This table holds formation energy, minimum direct gap and volume per atom of 7 crystals of three elements. None of it is measured. I calculated everything with r2SCAN in the unnamed plane-wave code. I took the mean atomic mass from the formula, not from the calculations.

```
crystal,structure,formation energy (eV/atom),minimum direct gap (eV),volume per atom (Å³),mean atomic mass (u)
SrMgC4,Cmmm,0.0823,3.1,17.0,26.66
Ga2In3As5,Imm2,-0.4009,0.2,26.1,85.85
Zn5Te3S2,R3m,-0.6603,0.8,24.9,77.38
Al4GaP5,Imm2,-0.7025,1.9,20.5,33.25
Cd3SeS2,Imm2,-0.8014,1.3,26.5,80.05
NbInO4,Cmmm,-2.4553,2.5,12.4,45.29
Si3SnO8,P1,-2.5647,4.5,18.9,27.58
```

The minimum direct gap is largest for Si3SnO8, with 4.5 eV, and smallest for Ga2In3As5, with 0.2 eV. Where the minimum direct gap is larger, the mean atomic mass is mostly lower. Compare Cd3SeS2 and Zn5Te3S2. The minimum direct gap of Cd3SeS2 is larger (1.3 eV against 0.8 eV), but its mean atomic mass, 80.05 u, is higher than that of Zn5Te3S2, 77.38 u.